Poisson's ratio and band gap of crystals that contain phosphorus

In the table below, 7 crystals that contain phosphorus are listed together with their Poisson's ratio and band gap, which were calculated with PBEsol using CP2K.

```
crystal,Poisson's ratio,band gap (eV)
GaP (Pa-3),0.21,0.21
TiP (rock salt),0.24,0.00
Al4As3P (P-43m),0.27,1.22
VFeP (half-Heusler),0.28,0.27
GaIn2AsP2 (P3m1),0.29,0.00
Hf2P2S (P-3m1),0.29,0.17
AgPN2 (I-42d),0.32,1.94
```

Within this table, the band gap gives no clear indication of the Poisson's ratio.

A band gap calculated with PBEsol usually underestimates the measured value.